Mean nearest-neighbour distance and Young's modulus across crystals that contain copper

This table covers 12 crystals that contain copper. It shows mean nearest-neighbour distance and Young's modulus. These were computed with PBEsol, using the unnamed code.

```
crystal             mean nearest-neighbour distance (Å)  Young's modulus (GPa)
CoCuSn2 (P-3m1)                                  2.5454                 125.73
CuPdO2 (R-3m)                                    1.9468                 130.58
Th8CdCu3 (P422)                                  2.9599                  84.83
Al2Ni3Cu3 (P-4m2)                                2.4811                 207.87
AlCoCu2 (P4mm)                                   2.4242                 146.43
InCuSe2 (I-42d)                                  2.4491                  60.99
MgCu2 (P6/mmm)                                   2.5244                 107.47
AlCu2Ru (P-3m1)                                  2.5755                 195.32
Ba2CuTeO6 (I4/mmm)                               2.1311                 101.11
LuYCu2 (Heusler)                                 2.9284                 105.26
CaCu2S2 (I4/mmm)                                 2.4920                  45.10
CuAgBr2 (P-4m2)                                  2.4824                  19.51
```

Knowing the mean nearest-neighbour distance of a crystal here does not help to guess its Young's modulus.